## Computed electron affinity, ionisation energy and minimum direct gap of selected films that contain selenium

The following table summarises the electron affinity, ionisation energy and minimum direct gap of 8 films that contain selenium, each calculated with PBEsol as implemented in PySCF. All structures were taken from an earlier relaxation with PBE.

| crystal | crystal structure | film | electron affinity (eV) | ionisation energy (eV) | minimum direct gap (eV) |
|---|---|---|---|---|---|
| BiSeI(010) | Pnma | 8.4 Å | 3.871 | 5.7 | 1.874 |
| Cd2SeS(11-20) | R3m | 6.4 Å | 4.144 | 5.7 | 1.588 |
| BaAg2SnSe4(001) | I222 | 4.3 Å | 4.151 | 5.6 | 1.497 |
| CsRbAu2Se2(010) | – | 11 Å, Rb at the surface | 2.614 | 4.0 | 1.410 |
| Cd3Te2Se(010) | Imm2 | 13.8 Å | 4.259 | 5.3 | 1.024 |
| KSbSe2(001) | P2/c | 18.8 Å | 3.994 | 5.0 | 0.982 |
| Cs3RbAg2Au6Se6(010) | – | 11 Å, Ag at the surface | 3.642 | 4.6 | 0.930 |
| GeSn2Te2Se(11-20) | P3m1 | 6.5 Å | 4.215 | 4.7 | 0.823 |

In most cases, a larger minimum direct gap goes together with a higher ionisation energy. A comparison of CsRbAu2Se2(010) with KSbSe2(001) runs against this tendency: CsRbAu2Se2(010) has a larger minimum direct gap (1.410 eV against 0.982 eV), and yet its ionisation energy, 4.0 eV, is lower than the 5.0 eV of KSbSe2(001). Among the crystals in the table, BiSeI(010) has the largest minimum direct gap (1.874 eV) and GeSn2Te2Se(11-20) has the smallest minimum direct gap (0.823 eV).